**Computed mean nearest-neighbour distance, elastic constant C11, shear modulus and formation energy for crystals that contain platinum**

We calculated the mean nearest-neighbour distance, elastic constant C11, shear modulus and formation energy of 17 crystals that contain platinum with MACE-MPA-0, using MACE 0.3.16, and list them in the following table.

| crystal | mean nearest-neighbour distance (Å) | C11 (GPa) | shear modulus (GPa) | formation energy (eV/atom) |
|---|---|---|---|---|
| Cd2Pt (antifluorite) | 2.7903 | 92 | 14 | -0.24 |
| CoPdPt2Si8 (R-3m) | 2.4254 | 164 | 22 | -0.36 |
| Mg2Pt (antifluorite) | 2.7087 | 105 | 23 | -0.63 |
| CoPtSn4 (P4/mmm) | 2.7289 | 123 | 30 | -0.28 |
| Co2PtRuSi8 (P4/mmm) | 2.3502 | 217 | 35 | -0.42 |
| Zn3Pt (P-6m2) | 2.6768 | 129 | 35 | -0.21 |
| Co2Ni2PtSi10 (R3m) | 2.3279 | 239 | 48 | -0.43 |
| AlCu9Pt2 (P4/mmm) | 2.6074 | 184 | 50 | -0.15 |
| NbAl2Pt (I-4m2) | 2.7078 | 226 | 58 | -0.59 |
| CoPtSi (P3m1) | 2.3367 | 310 | 58 | -0.44 |
| MnNiPt (P3m1) | 2.5458 | 227 | 65 | -0.07 |
| FeCo2Pt2 (I4/mmm) | 2.5258 | 316 | 65 | -0.05 |
| Ti3Ta2CuPt4 (P4mm) | 2.7766 | 290 | 75 | -0.63 |
| Fe3Ni3Pt2 (P4mm) | 2.5779 | 255 | 84 | -0.13 |
| MnCoNi3Pt3 (P4mm) | 2.5852 | 292 | 90 | -0.12 |
| Al4NiPtRu2 (P4/mmm) | 2.5803 | 319 | 96 | -0.80 |
| TiPt3 (Cu3Au type) | 2.7882 | 370 | 112 | -0.86 |

Across the table, a higher shear modulus and a higher elastic constant C11 generally occur together. The trend does not hold for Fe3Ni3Pt2 and CoPtSi, among others: Fe3Ni3Pt2 has the higher shear modulus of the two (84 GPa against 58 GPa) but a lower elastic constant C11 (255 GPa against 310 GPa). The shear modulus is highest for TiPt3, at 112 GPa, and lowest for Cd2Pt, at 14 GPa. The 5 crystals that contain nickel have a mean shear modulus of 77 GPa, the others one of 48 GPa.